**Calculated mean nearest-neighbour distance, transverse speed of sound and density for a set of crystals of four elements**

The mean nearest-neighbour distance, transverse speed of sound and density shown below for 8 crystals of four elements were calculated with PET-OMAD-S, with every run done in UPET.

```
crystal     structure  mean nearest-neighbour distance (Å)  transverse speed of sound (km/s)  density (g/cm³)
MgSnPbSe3        P3m1                               2.8748                               2.0              6.5
CaMg2C3N6        C2/m                               1.4922                               3.4              2.4
HfTiCN             Cm                               2.1670                               4.2              9.7
Al2Ag2SeS3         C2                               2.3400                               2.0              4.3
Cd2Sn2AsP3         Cm                               2.5198                               2.3              5.1
Y2ScInN4          R3m                               2.3352                               4.0              6.3
Li2Zn2AsP       P-4m2                               2.4852                               3.3              4.3
K3NaIn4Te8       P422                               3.0124                               1.4              5.2
```

Crystals with a larger mean nearest-neighbour distance tend to have a lower transverse speed of sound, though not without exceptions. Cd2Sn2AsP3 goes against the trend when set beside Al2Ag2SeS3. Its mean nearest-neighbour distance is larger, 2.5198 Å against 2.3400 Å, while its transverse speed of sound is higher, 2.3 km/s against 2.0 km/s. The transverse speed of sound ranges from 1.4 km/s for K3NaIn4Te8 to 4.2 km/s for HfTiCN.